**Band gaps of crystals that contain oxygen**

For 15 crystals that contain oxygen, the table reports band gaps as obtained from calculations with PBEsol. These calculations were carried out in CP2K 2026.2. The geometries used here come from an earlier relaxation with PBE. Mean atomic masses are fixed by the composition. They do not depend on the calculations.

| crystal | mean atomic mass (u) | band gap (eV) |
|---|---|---|
| La2LuYO6 (P3m1) | 63.8 | 3.946 |
| Sr2ZrHfO6 (P4/mmm) | 54.1 | 3.396 |
| NaLiTaNbO6 (R3) | 40.0 | 3.157 |
| LiNb2HO6 (R3) | 29.0 | 3.018 |
| HfPbO3 (I4/m) | 86.7 | 2.305 |
| Sr2TiSnO6 (Pmm2) | 43.8 | 2.286 |
| CdSiGeSnO7 (P1) | 40.3 | 1.925 |
| WO3 (P2_1/c) | 58.0 | 1.070 |
| MgZnCd2S2O2 (Amm2) | 51.3 | 0.866 |
| MgCdCo4O8 (F-43m) | 35.7 | 0.458 |
| NbVO4 (Cmmm) | 34.6 | 0.000 |
| TaVO4 (Cmmm) | 49.3 | 0.000 |
| Sr2RuPbO6 (I4/m) | 58.0 | 0.000 |
| VO2 (I4/m) | 27.6 | 0.000 |
| CsW2O6 (Fd-3m) | 66.3 | 0.000 |

A similar band gap does not imply a similar mean atomic mass. HfPbO3 and Sr2TiSnO6 have band gaps of 2.305 eV and 2.286 eV but mean atomic masses of 86.7 u and 43.8 u. Within this table, the band gap and the mean atomic mass show no evident correlation. The mean band gap is 0.000 eV over the 3 crystals that contain vanadium. Over all other crystals it is 1.869 eV.